We calculate the net spin moment per atom and volume per atom of 9 crystals of space group Cmm2 with PBE, using VASP, and collect the values in the table below. Calculations of this kind do not show whether all of these crystals can be made, and some of them exist only on paper.

| crystal | net moment per atom (μB) | volume per atom (Å³) |
|---|---|---|
| LuV2Co2B | 0.000 | 13.2 |
| Ta9Mn2Os4 | 0.000 | 16.3 |
| HfTi2VO8 | 0.083 | 11.0 |
| Nb9Fe2Os4 | 0.115 | 16.3 |
| HfTiV2S8 | 0.162 | 19.6 |
| HfTiV2O8 | 0.167 | 10.9 |
| HfTiV2Se8 | 0.177 | 22.9 |
| HfTaNbVO8 | 0.250 | 12.0 |
| Co7Cu | 1.409 | 11.0 |

HfTiV2O8 and Co7Cu have nearly the same volume per atom (10.9 Å³ and 11.0 Å³) but clearly different values of the net spin moment per atom (0.167 μB and 1.409 μB). Across these crystals, knowing the volume per atom tells little about the net spin moment per atom.